# Crystals of space group I4_1md: quasiparticle mass enhancement and maximum instantaneous d-shell moment

This table brings together 8 crystals of space group I4_1md and their quasiparticle mass enhancement and maximum instantaneous d-shell moment. The numbers come from PBEsol+DMFT calculations run in w2dynamics. For the geometry, we relied on structures that had already been relaxed with r2SCAN. The DMFT results are for the paramagnetic state at 600 K. Unlike the other columns, the mean atomic mass needs no calculation: it comes straight from the formula.

| crystal | mean atomic mass (u) | mass enhancement | max. instantaneous moment of a d shell (μB) |
|---|---|---|---|
| VS | 41.5 | 1.381 | 1.908 |
| TiVS4 | 37.8 | 1.397 | 1.873 |
| VGeS4 | 42.0 | 1.782 | 1.842 |
| NbAs | 83.9 | 1.092 | 1.732 |
| NbS | 62.5 | 1.106 | 1.707 |
| Ti4CO | 36.6 | 1.202 | 1.592 |
| IrRuO4 | 59.5 | 1.253 | 1.497 |
| NiAsO4 | 32.9 | 3.369 | 1.410 |

The quasiparticle mass enhancement ranges from 1.092 for NbAs up to 3.369 for NiAsO4. As a rule of thumb, the mean atomic mass tends to be lower where the quasiparticle mass enhancement is larger. There are exceptions. Not every crystal fits, though. VGeS4 has a larger quasiparticle mass enhancement than Ti4CO (1.782 against 1.202), yet a higher mean atomic mass (42.0 u against 36.6 u).